Below are the band gap, electron affinity and energy above the bulk of 10 single layers. Each value was computed with vdW-DF-cx in SIESTA.

```
crystal  band gap (eV)  electron affinity (eV)  energy above the bulk (J/m²)
ScHO2              4.6                   1.001                         1.006
BN                 4.5                   1.459                         0.553
ZnCl2              4.5                   3.257                         0.260
CdCl2              4.2                   3.723                         0.293
CaH2O2             4.1                   0.895                         0.544
ZrMo2O8            3.1                   5.615                         0.507
LaI3               3.0                   3.771                         0.206
ZrNCl              1.8                   4.879                         0.265
MoO3               1.5                   6.897                         0.363
BP                 0.9                   4.221                         0.455
```

The band gap ranges from 0.9 eV for BP to 4.6 eV for ScHO2. Crystals with a larger band gap tend to have a smaller electron affinity. The tendency does not hold for ZnCl2 and CaH2O2. The band gap of ZnCl2, 4.5 eV, is larger than that of CaH2O2, 4.1 eV, but its electron affinity, 3.257 eV, is larger than the 0.895 eV of CaH2O2.